Calculations with PBEsol in VASP give the density, formation energy, mean nearest-neighbour distance and maximum atomic spin moment of the 8 crystals of space group P-62m shown in the table.

```
crystal      density (g/cm³)  formation energy (eV/atom)  mean nearest-neighbour distance (Å)  max. spin moment of an atom (μB)
Li6CoAs2                3.22                       −0.22                               2.6335                             1.179
Y3VO6                   4.13                       −3.12                               2.0416                             1.659
CrNiP                   6.97                       −0.39                               2.2885                             0.724
Cr3Ag2TeSe6             7.08                       −0.28                               2.4776                             0.645
Fe6Si2B                 7.13                       −0.41                               2.2343                             2.142
TiTlNi                 10.82                       −0.09                               2.6436                             0.247
Co2Rh3Ru7              12.20                        0.06                               2.5653                             0.512
Co3W3SiGe2             12.91                       −0.12                               2.3847                             0.520
```

Of all entries, TiTlNi has the largest mean nearest-neighbour distance (2.6436 Å) and Y3VO6 the smallest (2.0416 Å). As a rule, though not without exception, a crystal with a higher formation energy also has a larger mean nearest-neighbour distance. The trend does not hold for every pair. Co2Rh3Ru7 has the higher formation energy (0.06 eV/atom against −0.22 eV/atom), yet its mean nearest-neighbour distance is smaller than that of Li6CoAs2 (2.5653 Å against 2.6335 Å).